Mean nearest-neighbour distance and density in crystals that contain zinc

Here are 8 crystals that contain zinc, each with its mean nearest-neighbour distance and density. None of these numbers is measured. They come from LDA calculations that I ran in VASP.

| crystal | mean nearest-neighbour distance (Å) | density (g/cm³) |
|---|---|---|
| Zn4SeO7 (F-43m) | 1.85 | 5.199 |
| Mg2Zn3CdO6 (Cm) | 1.97 | 5.183 |
| MgZn2CdO4 (Pmm2) | 1.97 | 5.562 |
| MgZn2CdO4 (P4/mmm) | 2.08 | 6.686 |
| ZnCu2PbS4 (I-4) | 2.29 | 5.587 |
| ZnHg2SeS2 (Cm) | 2.40 | 7.162 |
| ZnTe (wurtzite) | 2.60 | 5.912 |
| Zn2CdTe3 (P3m1) | 2.63 | 5.968 |

I see a general tendency for the density to be higher when the mean nearest-neighbour distance is larger. It is a tendency, not a law. ZnTe and MgZn2CdO4 (P4/mmm) break the pattern. With 2.60 Å, ZnTe has the larger mean nearest-neighbour distance (against 2.08 Å for MgZn2CdO4 (P4/mmm)), while its density of 5.912 g/cm³ is lower than the 6.686 g/cm³ of MgZn2CdO4 (P4/mmm). If I sort the table by density, ZnHg2SeS2 comes out on top at 7.162 g/cm³ and Mg2Zn3CdO6 at the bottom at 5.183 g/cm³.

Measured volumes are usually slightly larger than those from LDA, so the densities from LDA are slightly too high. A calculation of this kind cannot settle whether every crystal here can be made, and a few of them exist only on paper.